## The outward shift of the neighbours and maximum shift of a host atom of point defects in crystals that contain aluminium

For 13 point defects in crystals that contain aluminium we compute the outward shift of the neighbours and maximum shift of a host atom with r2SCAN, using VASP 6.6.1, and collect the results in the table below.

| crystal | crystal structure | defect | mean outward shift of neighbours (Å) | max. shift of a host atom (Å) |
|---|---|---|---|---|
| Al3Ga2Sb5 | Imm2 | Al-on-Ga antisite, cell of 30 atoms | 0.01 | 0.013 |
| NbAlRu2 | Heusler | Al-on-Ru antisite, cell of 32 atoms | 0.04 | 0.043 |
| AlRuW | P3m1 | Al vacancy, cell of 26 atoms | 0.01 | 0.063 |
| Al7Cu | C2/m | Cu-on-Al antisite (site 2 of 4), cell of 32 atoms | −0.03 | 0.086 |
| ScAlN2 | Cm | N vacancy (site 1 of 6), cell of 35 atoms | 0.07 | 0.096 |
| Al3Pt2 | P-3m1 | Pt vacancy, cell of 29 atoms | −0.01 | 0.099 |
| AlCuS2 | I-42d | Cu-on-Al antisite, cell of 32 atoms | 0.01 | 0.104 |
| Y2Sc2AlN5 | Cm | N vacancy (next to 1 Al), cell of 29 atoms | 0.11 | 0.108 |
| CaAl2 | cubic Laves | Ca vacancy, cell of 23 atoms | −0.01 | 0.200 |
| GaAlAs2 | P3m1 | Ga vacancy (site 1 of 3), cell of 35 atoms | −0.20 | 0.216 |
| AlIn3N4 | Pm | Al-on-In antisite (site 2 of 3), cell of 32 atoms | −0.22 | 0.233 |
| Al2AsP | P3m1 | As vacancy (site 2 of 3), cell of 47 atoms | −0.20 | 0.415 |
| AlInAsP | P3m1 | As vacancy (next to 3 Al and 1 In), cell of 35 atoms | −0.22 | 0.759 |

A mean outward shift of the neighbours of −0.21 Å characterizes the 3 crystals that contain arsenic, compared with 0.00 Å for the others. As a rule, though not without exception, the crystals with the larger outward shift of the neighbours show the smaller maximum shift of a host atom. Compare the N vacancy in Y2Sc2AlN5 with the Al-on-Ga antisite in Al3Ga2Sb5. The outward shift of the neighbours of the N vacancy in Y2Sc2AlN5 is larger (0.11 Å against 0.01 Å), while its maximum shift of a host atom is larger (0.108 Å against 0.013 Å).